Crystals of space group Cm: bulk modulus, minimum optical phonon frequency and Poisson's ratio

In VASP, with PBE+D3(BJ), the bulk modulus, minimum optical phonon frequency and Poisson's ratio were calculated for 17 crystals of space group Cm, and the table reports the results.

| crystal | bulk modulus (GPa) | min. optical phonon at Γ (cm⁻¹) | Poisson's ratio |
|---|---|---|---|
| B2PN | 193 | 280 | 0.26 |
| WMoO4 | 106 | 191 | 0.26 |
| AlB2PN2 | 81 | 177 | 0.24 |
| BeSnS2 | 29 | 109 | 0.24 |
| WMoSe3S | 58 | 107 | 0.20 |
| WMoTe2S2 | 62 | 97 | 0.22 |
| Al4As3P | 77 | 74 | 0.27 |
| WMoTe4 | 48 | 72 | 0.20 |
| ZnSnS2 | 37 | 71 | 0.25 |
| Sn4Se5S3 | 35 | 58 | 0.25 |
| ZrHf2Se3S3 | 37 | 54 | 0.21 |
| Al4Te2SeS | 28 | 53 | 0.27 |
| Ga4Te2SeS | 29 | 51 | 0.25 |
| HgPBr | 28 | 42 | 0.39 |
| HgSnSe2 | 30 | 36 | 0.28 |
| WMo3S8 | 62 | 36 | 0.20 |
| In4Te2SeS | 25 | 35 | 0.27 |

The bulk modulus and the minimum optical phonon frequency tend to rise together: crystals with a higher bulk modulus mostly show a higher minimum optical phonon frequency. An exception is WMo3S8 against BeSnS2: WMo3S8 has the higher bulk modulus of the two (62 GPa against 29 GPa), yet its minimum optical phonon frequency of 36 cm⁻¹ is lower than that of BeSnS2 (109 cm⁻¹).